The volume per atom and minimum optical phonon frequency of 8 crystals that contain hydrogen appear in the table that follows. They come from calculations with MACE-MPA-0, carried out in MACE.

| crystal | volume per atom (Å³) | min. optical phonon at Γ (cm⁻¹) |
|---|---|---|
| HfVH3 (Cmcm) | 8.533 | 56.45 |
| LiCuH2 (I-42d) | 8.724 | 104.40 |
| TaNbH2O6 (R3) | 9.295 | -1338.73 |
| KErZnH6 (P3m1) | 10.085 | -635.57 |
| LaH3 (Fm-3m) | 10.786 | 386.38 |
| YH2 (fluorite) | 11.862 | 890.31 |
| Cd2AgH3O (P4/mmm) | 13.317 | -296.14 |
| Th2InH4 (I4/mcm) | 14.185 | 41.12 |

Setting the volume per atom against the minimum optical phonon frequency, we find no consistent pattern in these crystals. In the table, a negative phonon frequency stands for an imaginary one. An imaginary frequency tells us that the structure is not stable in this form.